PET-OMat-S calculations performed in UPET 0.3.1 provide the density and volume per atom of the 12 crystals of space group Cmmm that contain oxygen collected here. Unlike the other columns, the mean atomic mass is determined by the formula alone and was not calculated.

```
crystal     density (g/cm³)  mean atomic mass (u)  volume per atom (Å³)
W2MoS6O3              4.188                 58.67                  23.3
TiCrO4                4.375                 27.31                  10.4
SrYCoO4               5.803                 42.78                  12.2
HfV3O8                5.833                 38.28                  10.9
BaPd3O4               6.303                 65.07                  17.1
La4NiCuO8             6.546                 57.56                  14.6
MoPbO4                6.714                 61.19                  15.1
TaAlSe2O2             6.860                 66.31                  16.1
MnPtO4                8.114                 52.34                  10.7
Ti2SnPb3O9            8.306                 65.34                  13.1
Ta3RuO8               9.063                 64.33                  11.8
Hf3WO8                9.268                 70.61                  12.7
```

Density and mean atomic mass are positively correlated in this set: crystals whose density is higher mostly have a higher mean atomic mass. Compared with BaPd3O4, MnPtO4 combines a higher density (8.114 g/cm³ versus 6.303 g/cm³) with a lower mean atomic mass (52.34 u versus 65.07 u), contrary to the tendency stated above. That BaPd3O4 is less dense than MnPtO4 while having heavier atoms is explained by the greater room its atoms occupy, with a volume per atom of 17.1 Å³ against 10.7 Å³. Density is mean atomic mass divided by volume per atom, so this is the whole explanation. The comparison of HfV3O8 with W2MoS6O3 also departs from the trend. Although the density of HfV3O8 is higher (5.833 g/cm³ compared with 4.188 g/cm³), its mean atomic mass of 38.28 u is lower than the 58.67 u found for W2MoS6O3. The volume per atom is 23.3 Å³ for W2MoS6O3 and 10.9 Å³ for HfV3O8. This difference is sufficient to make W2MoS6O3 the less dense crystal even though its atoms are heavier, as density is the ratio of mean atomic mass to volume per atom. The highest density in the table belongs to Hf3WO8 (9.268 g/cm³), the lowest density to W2MoS6O3 (4.188 g/cm³).